Table of density and mean nearest-neighbour distance for crystals of space group C2/c

r2SCAN+D3(BJ) calculations in VASP supplied the density and mean nearest-neighbour distance of the 9 crystals of space group C2/c in the following table. The mean atomic mass is fixed by the composition and is not an outcome of the calculations.

\begin{tabular}{lrrr}
\hline
crystal & density (g/cm³) & mean nearest-neighbour distance (Å) & mean atomic mass (u) \\
\hline
FeC5O5 & 1.997 & 1.2084 & 17.8 \\
CuSe2O5 & 4.621 & 1.7325 & 37.7 \\
TiCl4 & 2.589 & 2.2524 & 37.9 \\
SnF4 & 5.907 & 2.0281 & 38.9 \\
RuS4 & 3.474 & 2.0684 & 45.9 \\
LiSbS2 & 3.913 & 2.5370 & 48.2 \\
VSe4 & 5.147 & 2.3419 & 73.4 \\
HgPSe3 & 6.104 & 2.2671 & 93.7 \\
SiTe2 & 4.516 & 2.5229 & 94.4 \\
\hline
\end{tabular}

The mean nearest-neighbour distance ranges from 1.2084 Å for FeC5O5 to 2.5370 Å for LiSbS2. Sorting the table by mean atomic mass shows the mean nearest-neighbour distance increasing for the most part. An exception is HgPSe3: its mean atomic mass is higher than that of LiSbS2 (93.7 u against 48.2 u), yet its mean nearest-neighbour distance is smaller (2.2671 Å against 2.5370 Å).